For 11 point defects in crystals that contain titanium, we calculated the maximum atomic spin moment and gap between filled and empty levels with LDA, using CP2K. The results are collected in the table below. The geometries used throughout were relaxed beforehand with PBEsol, a different method from the one used for the properties.

| crystal | crystal structure | defect | max. spin moment of an atom (μB) | gap between filled and empty levels (eV) |
|---|---|---|---|---|
| ZrTi2Pb3O9 | Pmm2 | Ag-doped, cell of 30 atoms | 0.33 | 0.480 |
| ZrTiO4 | Cm | 25% V | 0.98 | 0.463 |
| TiO2 | Imma | 2.78% N, +3% biaxial strain in the (100) plane | 0.75 | 0.434 |
| Ti3GeO8 | C222 | 4.17% N | 0.72 | 0.381 |
| TiSiO4 | P2 | N-doped, cell of 36 atoms | 0.86 | 0.194 |
| PbTiO3 | P4mm | 12.5% Bi | 0.22 | 0.187 |
| Mg2TiGeO6 | R3 | Mg-on-Ge antisite, cell of 40 atoms | 0.26 | 0.016 |
| TiP2O7 | Pa-3 | Ge-doped, cell of 40 atoms | 0.08 | 0.000 |
| MgTiB2O6 | R-3 | B vacancy, cell of 39 atoms | 0.63 | 0.000 |
| TiSi3C4 | P3m1 | Ti interstitial, cell of 33 atoms | 0.00 | 0.000 |
| ZrTiPb2O6 | P4mm | O vacancy (next to 1 Ti), cell of 29 atoms | 0.02 | 0.000 |

On the whole, the gap between filled and empty levels rises with the maximum atomic spin moment. One exception is given by N-doped TiSiO4 and Ag-doped ZrTi2Pb3O9: the maximum atomic spin moment is larger for N-doped TiSiO4 (0.86 μB) than for Ag-doped ZrTi2Pb3O9 (0.33 μB), while the gap between filled and empty levels is smaller for N-doped TiSiO4 (0.194 eV) than for Ag-doped ZrTi2Pb3O9 (0.480 eV). The maximum atomic spin moment is largest for ZrTiO4 with 25% V (0.98 μB) and smallest for the Ti interstitial in TiSi3C4 (0.00 μB). Splitting the table, we find a mean maximum atomic spin moment of 0.19 μB for the 3 crystals that contain lead and of 0.54 μB for all others.